The table below lists elastic constant C44 and elastic constant C13 for 9 crystals of 5 elements. These are calculated values, obtained with SevenNet-0 using SevenNet.

| crystal | structure | C44 (GPa) | C13 (GPa) |
|---|---|---|---|
| Li2Cu4BiAsO8 | P4mm | 21 | 45 |
| BaSrZrNbO6 | P4mm | 55 | 84 |
| BaAlGaH2O3 | P-62c | 46 | 47 |
| ZrHfGeSnO8 | I-4 | 21 | 123 |
| CsKHfH6O6 | R3 | 15 | 29 |
| CsKBrNO8 | I-4m2 | 4 | 10 |
| MgZn2Cd3Se2S4 | P3m1 | 13 | 36 |
| YTaSiGeO8 | I-4 | 39 | 112 |
| Sr2Ti2P2OF2 | I4/mmm | 40 | 51 |

Of all the entries, BaSrZrNbO6 comes out with the highest elastic constant C44 (55 GPa) and CsKBrNO8 with the lowest (4 GPa). Crystals with a higher elastic constant C13 tend to have a higher elastic constant C44 as well, though this is a tendency rather than a strict rule. ZrHfGeSnO8 goes against this. Its elastic constant C13 is higher than that of BaAlGaH2O3 (123 GPa against 47 GPa), yet its elastic constant C44 is lower (21 GPa against 46 GPa).